In the following table I have gathered the minimum direct gaps of 15 crystals of four elements, which were obtained from G0W0@PBE calculations carried out in VASP 6.6.1. These calculations start from crystal structures which had been relaxed with r2SCAN beforehand. Unlike the other columns, the mean atomic mass was not calculated but taken from the formula of each crystal.

| crystal | structure | minimum direct gap (eV) | mean atomic mass (u) |
|---|---|---|---|
| Rb2NbVO6 | Fm-3m | 1.146 | 41.1 |
| YAgTeS | Pmm2 | 1.315 | 89.1 |
| CsGeIBr2 | Amm2 | 1.633 | 98.4 |
| Sc2ZnSnN4 | Pm | 1.695 | 41.3 |
| LiLaV2O7 | I-4m2 | 1.906 | 32.7 |
| TaPb2BiO6 | R-3 | 2.319 | 90.0 |
| KScTi2O6 | Fm-3m | 2.384 | 27.6 |
| SrTiAl2O6 | I-42m | 3.112 | 28.5 |
| BaCaTi2O6 | Pmm2 | 3.894 | 36.9 |
| ScAlGa2N4 | Pm | 3.916 | 33.4 |
| Ta2SbAsO8 | P1 | 3.985 | 57.2 |
| HfTiPb2O6 | Imm2 | 4.142 | 73.7 |
| BaSrZr2O6 | P4/mmm | 4.814 | 50.3 |
| BaZr2PbO6 | Cm | 5.006 | 62.3 |
| La2AlGaO6 | R-3 | 6.560 | 47.1 |

Comparing the minimum direct gap with the mean atomic mass, no clear relation between the two can be seen for these crystals. The two ends of the range of minimum direct gap are La2AlGaO6, with the largest minimum direct gap of 6.560 eV, and Rb2NbVO6, with the smallest minimum direct gap of 1.146 eV.